Calculated mean nearest-neighbour distance, net spin moment per atom, work function and density of states near the Fermi level of films with (111) faces that contain cobalt

For 6 films with (111) faces that contain cobalt, the mean nearest-neighbour distance, net spin moment per atom, work function and density of states near the Fermi level given here were calculated with PBE, using VASP.

| crystal | crystal structure | film | mean nearest-neighbour distance (Å) | net moment per atom (μB) | work function (eV) | DOS within 0.2 eV of the Fermi level (states/eV per atom) |
|---|---|---|---|---|---|---|
| CoPd3(111) | Cu3Au type | 4.5 Å | 2.5790 | 0.8 | 5.11 | 1.5 |
| Co2Rh3(111) | – | 11 Å, Co at the surface | 2.5647 | 0.9 | 4.74 | 1.4 |
| Co5Rh2(111) | – | 14 Å, Rh at the surface | 2.4855 | 1.3 | 5.19 | 1.3 |
| Co(111) | fcc | 10.1 Å | 2.4470 | 1.7 | 5.00 | 1.1 |
| CoCu(111) | – | 8 Å, Co at the surface | 2.5216 | 0.8 | 5.23 | 1.1 |
| Co3Cu2(111) | – | 10 Å, Cu at the surface | 2.4427 | 0.9 | 4.97 | 0.8 |

Among the crystals listed, CoPd3(111) has the highest density of states near the Fermi level, at 1.5 states/eV per atom, and Co3Cu2(111) the lowest, at 0.8 states/eV per atom. A tendency can be seen for the mean nearest-neighbour distance to be larger in those crystals whose density of states near the Fermi level is higher. An exception is Co5Rh2(111) compared with CoCu(111): its density of states near the Fermi level is higher, 1.3 states/eV per atom against 1.1 states/eV per atom, yet its mean nearest-neighbour distance, 2.4855 Å, is smaller than the 2.5216 Å of CoCu(111).